VASP calculations at the PBEsol level were carried out for 9 crystals of space group P-4m2, and the resulting density and mean nearest-neighbour distance are tabulated below. The mean atomic mass given in the table is derived from the formula, not from the calculations. It cannot be concluded from calculations of this kind that all of these crystals can be made. Some exist only on paper.

```
crystal      density (g/cm³)  mean nearest-neighbour distance (Å)  mean atomic mass (u)
AlInP2                 3.719                                2.420                 50.94
Ba3Sr3Ge2S2            3.983                                3.021                 88.42
Si6GeSn4C              4.473                                2.407                 60.67
MgCoTe2                5.127                                2.543                 84.61
ZnGeAs2                5.325                                2.429                 71.96
Ni2NF                  6.213                                1.870                 37.60
Zn2BeHgTe4             6.319                                2.591                106.35
V6NiSi                 6.566                                2.361                 49.05
Ti2CuSb3               7.575                                2.756                 87.43
```

Where the mean nearest-neighbour distance is larger, the mean atomic mass is, as a rule, higher too. Against this trend, the mean atomic mass of AlInP2 (50.94 u) is lower than that of Si6GeSn4C (60.67 u), even though the mean nearest-neighbour distance of AlInP2 (2.420 Å) is larger than that of Si6GeSn4C (2.407 Å). The mean nearest-neighbour distance ranges from 1.870 Å for Ni2NF to 3.021 Å for Ba3Sr3Ge2S2.